The table below lists lattice parameter a and bulk modulus for 10 crystals of space group Pm-3m that contain carbon, calculated with PBE in the unnamed code.

```
crystal   a (Å)  bulk modulus (GPa)
Zr4C3N   4.6805               231.3
Sc4C3N   4.6394               162.2
Hf4C3N   4.6259               243.4
Zr4CN3   4.6231               244.6
Hf3NbC4  4.6054               251.6
TaNb3C4  4.4831               307.1
NbV3C4   4.2589               298.4
HgPd3C   4.1966               164.8
Cu3HgC   4.0087               136.4
Ni3HgC   3.8796               190.1
```

Knowing the lattice parameter a of a crystal here tells you little about its bulk modulus. The 3 crystals that contain mercury have a mean lattice parameter a of 4.0283 Å, the rest a mean of 4.5595 Å. Of all entries, Zr4C3N has the largest lattice parameter a, at 4.6805 Å. Ni3HgC has the smallest, at 3.8796 Å. Sc4C3N and Zr4CN3 have nearly the same lattice parameter a (4.6394 Å and 4.6231 Å) but clearly different bulk modulus (162.2 GPa and 244.6 GPa).